**Calculated electron affinity, minimum direct gap and ionisation energy of films with (110) faces**

I calculated the electron affinity, minimum direct gap and ionisation energy of 14 films with (110) faces with LDA in SIESTA 5.4.2 and list the results in the table below. The structures used here had been relaxed beforehand with PBE, a different method.

```
crystal          crystal structure                     film  electron affinity (eV)  minimum direct gap (eV)  ionisation energy (eV)
YScN2(110)                  P4/mmm                    4.7 Å                   2.664                    0.283                   2.947
Na2LiGaAs2(110)               Cmce                    9.2 Å                   3.477                    0.831                   4.120
Sc2InN3(110)                I4/mmm                    4.6 Å                   3.392                    0.841                   4.233
ScAlN2(110)                 P4/mmm                    4.3 Å                   2.592                    1.174                   3.766
GaSb(110)              zinc blende                    4.4 Å                   3.980                    1.348                   4.937
AlAs(110)              zinc blende                   14.2 Å                   4.569                    1.374                   5.417
SiGe2Sn(110)                 I-42d          6.3 Å, H-capped                   3.619                    1.501                   4.809
GaN(110)               zinc blende                    8.0 Å                   4.541                    1.550                   5.972
MgO(110)                         –  14 Å, Mg at the surface                   2.575                    2.114                   4.689
ZrHfO4(110)                 I4_1/a                    5.4 Å                   2.927                    2.814                   5.741
ZnBeO2(110)                  I-42d                    7.6 Å                   3.990                    2.891                   6.682
ScAsO4(110)               I4_1/amd                    4.8 Å                   5.038                    2.982                   8.021
TaAlO4(110)                   C2/m                    3.6 Å                   3.590                    4.104                   7.599
HfSiO4(110)               I4_1/amd                    9.4 Å                   3.938                    4.189                   8.127
```

I observe a tendency for the ionisation energy to increase along with the minimum direct gap, with some exceptions. An exception: MgO(110) has a larger minimum direct gap than AlAs(110) (2.114 eV against 1.374 eV), yet its ionisation energy of 4.689 eV is lower than the 5.417 eV of AlAs(110).